## Crystals that contain indium: median optical transition energy and refractive index at 589 nm

The table gives calculated values of the median optical transition energy and refractive index at 589 nm for 19 crystals that contain indium. The calculations were done in VASP 6.6.1 with r2SCAN (shifted to the HSE06 gap).

| crystal | median optical transition energy (eV) | refractive index at 589 nm |
|---|---|---|
| Al7InN8 (P-3m1) | 10.271 | 2.2 |
| ZnIn2SnSb4 (I-42m) | 3.217 | 4.1 |
| Ga4InAg3S8 (P4/m) | 5.815 | 2.6 |
| Sc2In2P3F3 (C2) | 4.258 | 3.4 |
| Sc2In2N3F3 (C2) | 6.965 | 2.3 |
| Ba3In2O6 (I4/mmm) | 9.222 | 2.1 |
| CuInS2 (P-4m2) | 5.951 | 2.8 |
| InGaZnO4 (R3m) | 10.908 | 1.9 |
| AlGa4In3N8 (Pm) | 8.013 | 2.5 |
| In4Cu4Se5S3 (Imm2) | 5.138 | 3.0 |
| AlGa4In3P8 (Pm) | 5.171 | 3.2 |
| InTe (I4/mcm) | 3.382 | 4.4 |
| Li2GaInS4 (I-42m) | 7.661 | 2.2 |
| In12FeOs3 (Amm2) | 3.482 | 4.5 |
| In3Os (P4_2/mnm) | 3.596 | 4.4 |
| Sc2In2As3F3 (C2) | 3.518 | 3.8 |
| In6FeOs (Pmn2_1) | 3.432 | 4.6 |
| GaInCu2S4 (I-42m) | 6.349 | 2.8 |
| GaInAg2S4 (I-42m) | 6.683 | 2.6 |

In most cases, a crystal with a higher median optical transition energy has a lower refractive index at 589 nm. In12FeOs3 departs from this tendency: its median optical transition energy is higher than that of ZnIn2SnSb4 (3.482 eV against 3.217 eV), yet its refractive index at 589 nm is higher (4.5 against 4.1). A further exception is GaInCu2S4. Its median optical transition energy is higher than that of Ga4InAg3S8 (6.349 eV compared with 5.815 eV), yet its refractive index at 589 nm (2.8) is higher than that of Ga4InAg3S8 (2.6).